We calculated the elastic constant C44, Drude plasma energy and Young's modulus of 16 crystals that contain palladium with PBEsol, running the calculations in VASP. The table gathers the results.

```
crystal,C44 (GPa),Drude plasma energy (eV),Young's modulus (GPa)
InCu4Pd (F-43m),55.9,5.1,126.85
CuPd (CsCl type),106.3,5.9,145.58
CoPd3 (Cu3Au type),113.5,6.4,209.54
Al3Pd2 (P-3m1),71.1,5.9,183.85
GaAuPdSn (P3m1),52.9,7.2,44.03
NiPd (P4/nmm),118.6,6.0,208.52
Co3Pd (Cu3Au type),149.4,6.7,279.30
CaPd (CsCl type),30.5,4.8,56.58
FePd (WC type),62.6,6.0,196.89
SrCuPdGe2 (I-4m2),36.2,5.5,95.05
Pd3Si2 (P-3m1),27.9,6.7,95.02
PdPtTe4 (P-3m1),32.3,5.3,86.34
MgPd3 (Cu3Au type),75.7,6.0,130.83
Pd3Ir (Cu3Au type),132.0,7.8,258.11
InPd5 (P-62m),43.8,4.6,148.01
CaPd5 (P6/mmm),58.9,5.1,158.47
```

The highest elastic constant C44 belongs to Co3Pd (149.4 GPa), the lowest to Pd3Si2 (27.9 GPa). A crystal with a higher elastic constant C44 will, more often than not, also have a higher Young's modulus. The trend breaks for CuPd and FePd: CuPd has a higher elastic constant C44 (106.3 GPa, against 62.6 GPa for FePd), but the Young's modulus of CuPd is lower, at 145.58 GPa against 196.89 GPa.